Crystals of space group P6_322, volume per atom and density from calculation

The volume per atom and density of 10 crystals of space group P6_322 were calculated with SevenNet-0 in SevenNet 0.13.0 and are tabulated below.

| crystal | volume per atom (Å³) | density (g/cm³) |
|---|---|---|
| CO2 | 9.1 | 2.7 |
| Co3N | 9.8 | 8.1 |
| Ni3N | 9.9 | 8.0 |
| Fe3N | 10.1 | 7.4 |
| Mg3N | 15.9 | 2.3 |
| Sc3O | 17.5 | 3.6 |
| GeO2 | 18.1 | 3.2 |
| Zr3O | 18.3 | 6.6 |
| Zr3C | 19.2 | 6.2 |
| SnO2 | 24.6 | 3.4 |

Density and volume per atom are not clearly related in these crystals. The density of a crystal equals its mean atomic mass divided by its volume per atom. With the mass in u and the volume in Å³, multiplying by 1.6605 gives g/cm³. The volume per atom ranges from 9.1 Å³ for CO2 to 24.6 Å³ for SnO2.